Density and mean nearest-neighbour distance of crystals of space group Pnnm

This table holds the density and mean nearest-neighbour distance of 14 crystals of space group Pnnm. The numbers come from MACE-MPA-0+D3(BJ) calculations run in MACE.

| crystal | density (g/cm³) | mean nearest-neighbour distance (Å) |
|---|---|---|
| AlHO2 | 3.56 | 1.386 |
| P2TeO8 | 3.89 | 1.585 |
| CaLi4B2O6 | 2.38 | 1.635 |
| Al2SiO5 | 3.09 | 1.711 |
| AlGaCu2O4 | 5.63 | 1.884 |
| RuP2 | 6.30 | 2.263 |
| La4N2O3 | 6.81 | 2.398 |
| OsAs2 | 11.23 | 2.431 |
| RuAs2 | 8.37 | 2.432 |
| InS | 5.21 | 2.528 |
| InSe | 6.21 | 2.661 |
| La4Te3N2 | 6.11 | 2.672 |
| CaCl2 | 2.25 | 2.732 |
| CaBr2 | 3.48 | 2.879 |

CaCl2 has the lowest density of all entries. OsAs2 has the highest density. In this table, mean nearest-neighbour distance and density show no clear relation.